# Crystals of three elements and their density and effective hole mass

Below you'll find 12 crystals of three elements with their density and effective hole mass. These are calculated values. The method was HSE06, run in VASP 6.6.1.

| crystal | density (g/cm³) | hole mass (mₑ) |
|---|---|---|
| B4AsP3 (I-42m) | 3.649 | 0.27 |
| CsNa2Sb (Heusler) | 3.802 | 0.25 |
| CaTiO3 (I4/mcm) | 4.051 | 1.72 |
| GaCuS2 (R-3m) | 4.234 | 0.57 |
| MnBe3Se4 (P-43m) | 4.310 | 0.45 |
| GaInP2 (P3m1) | 4.465 | 0.29 |
| Ba5TeSe4 (I4/m) | 4.953 | 0.49 |
| GaBN2 (R3m) | 5.276 | 0.56 |
| ZnBeTe2 (Pmc2_1) | 5.370 | 0.35 |
| ZnPbP2 (I-42d) | 5.799 | 0.10 |
| Zn3HgSe4 (P-4m2) | 6.012 | 0.26 |
| GaCuO2 (R-3m) | 6.216 | 2.31 |

In this set, the effective hole mass doesn't follow the density in any clear direction. GaCuO2 has the highest density in the table, at 6.216 g/cm³. B4AsP3 has the lowest, at 3.649 g/cm³.